Below are 15 point defects in crystals that contain zinc. For each, distance to the site's neighbours and maximum gap near the Fermi level were calculated with PBE, using Quantum ESPRESSO.

<table>
<tr><th>crystal</th><th>crystal structure</th><th>defect</th><th>mean distance to neighbours (Å)</th><th>max. gap near the Fermi level (eV)</th></tr>
<tr><td>MgZn4Se2S3</td><td>R3m</td><td>16.7% Cl</td><td>2.7238</td><td>0.45</td></tr>
<tr><td>ZnS</td><td>P6_3mc</td><td>16.7% Cl</td><td>2.6794</td><td>0.77</td></tr>
<tr><td>Zn3Se2S</td><td>P3m1</td><td>Cl-doped, cell of 24 atoms</td><td>2.6186</td><td>1.19</td></tr>
<tr><td>Zn3HgSeS3</td><td>P3m1</td><td>Ga-doped, cell of 32 atoms</td><td>2.4876</td><td>0.38</td></tr>
<tr><td>ZnCdSe2</td><td>R3m</td><td>Cu-doped, cell of 28 atoms</td><td>2.4629</td><td>0.56</td></tr>
<tr><td>Zn2SeS</td><td>R3m</td><td>As-doped, cell of 28 atoms</td><td>2.4107</td><td>1.13</td></tr>
<tr><td>ZnCdSeS</td><td>R3m</td><td>25% P</td><td>2.4004</td><td>0.77</td></tr>
<tr><td>MgZnO2</td><td>P-6m2</td><td>Cl-doped, cell of 32 atoms</td><td>2.3727</td><td>1.16</td></tr>
<tr><td>MgZn3O4</td><td>Pm-3m</td><td>Sb-doped, cell of 32 atoms</td><td>2.2945</td><td>0.43</td></tr>
<tr><td>MgZnGeO4</td><td>Imma</td><td>Au-doped, cell of 28 atoms</td><td>2.2925</td><td>0.47</td></tr>
<tr><td>ZnAl4CdO8</td><td>F-43m</td><td>25% Ge</td><td>2.0929</td><td>1.73</td></tr>
<tr><td>ZnAlInO4</td><td>R3m</td><td>Sn-doped, cell of 28 atoms</td><td>2.0774</td><td>1.20</td></tr>
<tr><td>MgZn2O3</td><td>Cm</td><td>Li-doped, cell of 36 atoms</td><td>2.0072</td><td>1.83</td></tr>
<tr><td>HfZn2O4</td><td>spinel</td><td>Sc-doped, cell of 28 atoms</td><td>2.0066</td><td>2.68</td></tr>
<tr><td>Mg6ZnSnO8</td><td>C2/m</td><td>16.7% Al</td><td>1.9416</td><td>1.34</td></tr>
</table>

The distance to the site's neighbours is largest for MgZn4Se2S3 with 16.7% Cl (2.7238 Å) and smallest for Mg6ZnSnO8 with 16.7% Al (1.9416 Å). Where the distance to the site's neighbours is larger, the maximum gap near the Fermi level is mostly smaller. Cl-doped Zn3Se2S does not follow this. Its distance to the site's neighbours is larger than that of Sb-doped MgZn3O4, 2.6186 Å against 2.2945 Å. Yet its maximum gap near the Fermi level is larger: 1.19 eV against 0.43 eV. The mean distance to the site's neighbours is 2.1357 Å for the 8 crystals that contain oxygen. It is 2.5405 Å for the rest.